## Calculated work function and mean nearest-neighbour distance of films with (100) faces that contain silicon

In this section we turn to 16 films with (100) faces that contain silicon, whose work function and mean nearest-neighbour distance were calculated with PBE using VASP and are set out in the table below.

| crystal | crystal structure | film | work function (eV) | mean nearest-neighbour distance (Å) |
|---|---|---|---|---|
| CoNi2Si6(100) | I4/mmm | 5.7 Å | 4.92 | 2.32 |
| PdPtSi(100) | I-4m2 | 6.1 Å | 4.88 | 2.43 |
| NiPdRuSi6(100) | I4mm | 5.9 Å | 4.73 | 2.36 |
| Ni2Si(100) | Pnma | 7.5 Å | 4.67 | 2.31 |
| NbW2Si6(100) | C2/m | 4.0 Å | 4.66 | 2.44 |
| Ta5Si2As3(100) | – | 9 Å, Si at the surface | 4.62 | 2.57 |
| Ni2SiGe(100) | Pmn2_1 | 3.4 Å | 4.61 | 2.23 |
| CoRuSi2(100) | P2_1 | 4.6 Å | 4.59 | 2.33 |
| TiCo2MoSi2(100) | Pmn2_1 | 5.4 Å | 4.58 | 2.33 |
| NiPdSiGe(100) | Pmn2_1 | 5.2 Å | 4.47 | 2.34 |
| Pd2SiGe(100) | Pmn2_1 | 6.9 Å | 4.46 | 2.43 |
| HfSiTe(100) | P4/nmm | 9.1 Å | 4.21 | 2.71 |
| SrCdSi3(100) | I4mm | 4.6 Å | 3.92 | 2.66 |
| PrAg2Si2(100) | I4/mmm | 4.2 Å | 3.77 | 2.57 |
| LaSi(100) | Cmcm | 6.9 Å | 3.45 | 2.76 |
| SrSi(100) | Cmcm | 9.6 Å | 3.23 | 2.84 |

Among these crystals the work function is largest for CoNi2Si6(100), at 4.92 eV, and smallest for SrSi(100), at 3.23 eV. The mean nearest-neighbour distance broadly moves against the work function, so that crystals whose work function is larger tend to have a mean nearest-neighbour distance that is smaller.

The tendency does not hold everywhere. Compared with Ni2SiGe(100), PdPtSi(100) has the larger work function (4.88 eV against 4.61 eV) but a mean nearest-neighbour distance that is larger, 2.43 Å against 2.23 Å. NbW2Si6(100) and TiCo2MoSi2(100) form another such case. The work function of NbW2Si6(100) (4.66 eV) is larger than that of TiCo2MoSi2(100) (4.58 eV), and still the mean nearest-neighbour distance of NbW2Si6(100) is larger, at 2.44 Å compared with 2.33 Å. Among the 5 crystals that contain nickel, the work function is 4.68 eV on average, while the remaining crystals give a mean of 4.22 eV.